Point defects in crystals that contain oxygen and their maximum atomic spin moment and gap between filled and empty levels

We ran PBEsol+U calculations in SIESTA for 17 point defects in crystals that contain oxygen. The table shows the resulting maximum atomic spin moment and gap between filled and empty levels. The crystal structures were relaxed beforehand with another method, PBE.

| crystal | crystal structure | defect | max. spin moment of an atom (μB) | gap between filled and empty levels (eV) |
|---|---|---|---|---|
| NiO | R-3m | O interstitial, cell of 29 atoms | 1.6 | 2.9 |
| MgSiO3 | C2/m | Cu-doped, cell of 30 atoms | 0.6 | 1.9 |
| ZnFe2O4 | I4_1/amd | Co-doped, cell of 28 atoms | 4.2 | 1.0 |
| SrTi3Pb2O9 | P4mm | 16.7% V | 0.9 | 0.3 |
| LiCuPO4 | P-1 | N-doped, cell of 28 atoms | 1.0 | 0.3 |
| SrWO4 | I4_1/amd | 25% V | 0.3 | 0.1 |
| HfTiO4 | Pmma | Hf vacancy, cell of 23 atoms | 0.5 | 0.1 |
| MgTa2O6 | P4_2/mnm | Mo-doped, cell of 36 atoms | 0.8 | 0.1 |
| ZnCdO2 | Cm | 25% Mn, +3% biaxial strain in the (10-10) plane | 4.6 | 0.0 |
| Mg2Zn3O5 | R-3m | Ag-doped, cell of 40 atoms | 0.3 | 0.0 |
| ZnGeO3 | R-3 | 12.5% Cr | 2.4 | 0.0 |
| NaSr2LaTi4O12 | P-42m | Ti-on-Sr antisite (20-fold site), cell of 40 atoms | 0.7 | 0.0 |
| Sr2TiO4 | Fmmm | Ti vacancy, −2% biaxial strain in the (110) plane, cell of 34 atoms | 0.7 | 0.0 |
| BaSrTi2O6 | P4mm | P-doped, cell of 40 atoms | 0.6 | 0.0 |
| MnNiO3 | R-3 | 25% Mg | 3.2 | 0.0 |
| Sr3Ti2O7 | I4/mmm | Ti vacancy, cell of 23 atoms | 0.7 | 0.0 |
| TiZn2O4 | P4_122 | Zn-on-Ti antisite, cell of 28 atoms | 0.0 | 0.0 |

Knowing the gap between filled and empty levels of a crystal in this table does not help you guess its maximum atomic spin moment. 5 crystals in the table contain zinc. Their mean maximum atomic spin moment is 2.3 μB. For the others, the mean is 1.0 μB. The maximum atomic spin moment spans from 0.0 μB for the Zn-on-Ti antisite in TiZn2O4 to 4.6 μB for ZnCdO2 with 25% Mn.